Calculated density, density of states near the Fermi level and mean nearest-neighbour distance of crystals that contain gallium

The table below lists the density, density of states near the Fermi level and mean nearest-neighbour distance of 9 crystals that contain gallium, calculated with r2SCAN in GPAW. The formula alone determines the mean atomic mass, so that column is not a result of the calculations.

\begin{tabular}{lrrrrr}
\hline
crystal & structure & mean atomic mass (u) & density (g/cm³) & DOS within 0.2 eV of the Fermi level (states/eV per atom) & mean nearest-neighbour distance (Å) \\
\hline
GaP & rock salt & 50.3 & 4.950 & 0.517 & 2.5657 \\
TiGa3 & I4/mmm & 64.3 & 6.899 & 0.330 & 2.6619 \\
TiGa5Cu2 & I4/mmm & 65.4 & 7.545 & 0.259 & 2.6226 \\
GaCu6Bi & Pmm2 & 82.5 & 9.672 & 0.276 & 2.5554 \\
ScGaAg2 & Heusler & 82.6 & 7.822 & 0.345 & 2.8347 \\
GaInSe2 & R3m & 85.6 & 5.781 & 0.055 & 2.8054 \\
LiGa2Au & Heusler & 85.8 & 9.003 & 0.245 & 2.7399 \\
GaHgSe2 & R-3m & 107.1 & 8.135 & 0.190 & 2.7368 \\
GaAu & Pnma & 133.3 & 12.423 & 0.221 & 2.6115 \\
\hline
\end{tabular}

In most cases a crystal with a higher density of states near the Fermi level than another has a lower mean atomic mass. Not every pair follows this. For ScGaAg2 and TiGa5Cu2 the density of states near the Fermi level is 0.345 states/eV per atom and 0.259 states/eV per atom, and the mean atomic mass is 82.6 u and 65.4 u, so ScGaAg2 has the higher density of states near the Fermi level but the higher mean atomic mass. Start with the extremes: the density of states near the Fermi level is highest for GaP, at 0.517 states/eV per atom, and lowest for GaInSe2, at 0.055 states/eV per atom.